## Crystals of space group R-3m: calculated band gaps

For 7 crystals of space group R-3m, the table reports band gaps as obtained from calculations with SCAN. These calculations were carried out in VASP 6.6.1. The geometries used here come from an earlier relaxation with HSE06. The mean atomic mass is not a calculated result. It follows directly from the chemical formula.

| crystal | mean atomic mass (u) | band gap (eV) |
|---|---|---|
| GaCuSe2 | 72.80 | 0.42 |
| GaCuS2 | 49.35 | 0.88 |
| NbAuN2 | 79.47 | 0.25 |
| GaCuO2 | 41.32 | 1.24 |
| LiNbN2 | 31.96 | 1.36 |
| NbAgN2 | 57.20 | 1.06 |
| NbCuN2 | 46.12 | 0.57 |

- The band gap ranges from 0.25 eV for NbAuN2 to 1.36 eV for LiNbN2.
- Where the mean atomic mass is higher, the band gap is usually smaller.
- A counterexample is found in NbAgN2 and NbCuN2. With 57.20 u against 46.12 u, NbAgN2 has the higher mean atomic mass. With 1.06 eV against 0.57 eV, its band gap is still larger than that of NbCuN2.